I ran PBE calculations in SIESTA for 12 crystals that contain strontium. The table gives their effective electron mass and mean nearest-neighbour distance.

| crystal | structure | electron mass (mₑ) | mean nearest-neighbour distance (Å) |
|---|---|---|---|
| SrPbO2 | P4/mmm | 0.1 | 2.611 |
| SrCaHfGeO6 | F-43m | 0.4 | 2.111 |
| SrF2 | Pnma | 0.5 | 2.480 |
| BaSr2Zr3O9 | Cmmm | 0.5 | 2.257 |
| BaSrCa2F8 | P2/m | 0.5 | 2.419 |
| SrTiO3 | I4/mcm | 0.6 | 2.121 |
| SrHfO3 | I4/mcm | 0.6 | 2.198 |
| Sr2ScNbO6 | P4/mmm | 0.7 | 2.176 |
| Sr2ZrTiO6 | P4mm | 0.7 | 2.130 |
| SrPbS2O6 | Pm | 1.1 | 1.794 |
| Sr2MgWO6 | I4/m | 1.2 | 2.094 |
| BaSrFeH6 | F-43m | 1.4 | 1.872 |

The effective electron mass of BaSrFeH6 is the largest here, 1.4 mₑ. The effective electron mass of SrPbO2 is the smallest, 0.1 mₑ. Crystals with a larger mean nearest-neighbour distance mostly have a smaller effective electron mass. It is a tendency, not a strict rule.

Compare SrHfO3 with SrCaHfGeO6. SrHfO3 has the larger mean nearest-neighbour distance of the two, 2.198 Å against 2.111 Å. Its effective electron mass is still larger, 0.6 mₑ against 0.4 mₑ. The mean nearest-neighbour distance hardly differs between SrTiO3 and Sr2MgWO6 (2.121 Å and 2.094 Å). The effective electron mass does: 0.6 mₑ for SrTiO3, 1.2 mₑ for Sr2MgWO6.